# Maximum zone-centre phonon frequency without LO shift, mean nearest-neighbour distance and formation energy of crystals that contain phosphorus

The table lists 15 crystals that contain phosphorus with their maximum zone-centre phonon frequency without LO shift, mean nearest-neighbour distance and formation energy. All values were calculated with PET-OMat-S in UPET.

<table>
<tr><th>crystal</th><th>structure</th><th>max. phonon at Γ, no LO shift (cm⁻¹)</th><th>mean nearest-neighbour distance (Å)</th><th>formation energy (eV/atom)</th></tr>
<tr><td>Sr2InPS6</td><td>Pmm2</td><td>478</td><td>2.4160</td><td>−0.9316</td></tr>
<tr><td>Al4GaAsP4</td><td>Cm</td><td>428</td><td>2.3918</td><td>−0.5569</td></tr>
<tr><td>Al2GaInP4</td><td>P-4m2</td><td>447</td><td>2.4109</td><td>−0.4665</td></tr>
<tr><td>AlGa4As3P2</td><td>I-4m2</td><td>382</td><td>2.4333</td><td>−0.3888</td></tr>
<tr><td>Ga2AsP</td><td>Pm</td><td>347</td><td>2.4156</td><td>−0.3675</td></tr>
<tr><td>AlIn4P5</td><td>Imm2</td><td>403</td><td>2.4965</td><td>−0.3060</td></tr>
<tr><td>Mg3Zn3P4</td><td>P-43m</td><td>304</td><td>2.5175</td><td>−0.2820</td></tr>
<tr><td>Ga4In2As3P3</td><td>P3m1</td><td>343</td><td>2.4792</td><td>−0.2771</td></tr>
<tr><td>Ga2In2SbAs2P</td><td>Pmm2</td><td>300</td><td>2.5438</td><td>−0.2131</td></tr>
<tr><td>AlB3As2P2</td><td>R3m</td><td>754</td><td>2.0618</td><td>−0.0998</td></tr>
<tr><td>GaIn4Bi2P3</td><td>Imm2</td><td>287</td><td>2.6593</td><td>−0.0745</td></tr>
<tr><td>CoNiPI</td><td>P3m1</td><td>398</td><td>2.2295</td><td>0.0079</td></tr>
<tr><td>HgP2</td><td>P4_32_12</td><td>450</td><td>2.3027</td><td>0.0544</td></tr>
<tr><td>Au4SiPbAs2P2</td><td>Amm2</td><td>384</td><td>2.4202</td><td>0.0906</td></tr>
<tr><td>Be3BiP</td><td>Pmm2</td><td>475</td><td>2.2831</td><td>0.2008</td></tr>
</table>

Of all crystals here, Be3BiP has the highest formation energy. Its value is 0.2008 eV/atom. The lowest formation energy belongs to Sr2InPS6, with −0.9316 eV/atom. Knowing the mean nearest-neighbour distance of a crystal here does not tell us much about its formation energy. The mean nearest-neighbour distance is almost equal for Sr2InPS6 (2.4160 Å) and Al2GaInP4 (2.4109 Å). The formation energy is not: −0.9316 eV/atom for Sr2InPS6, −0.4665 eV/atom for Al2GaInP4.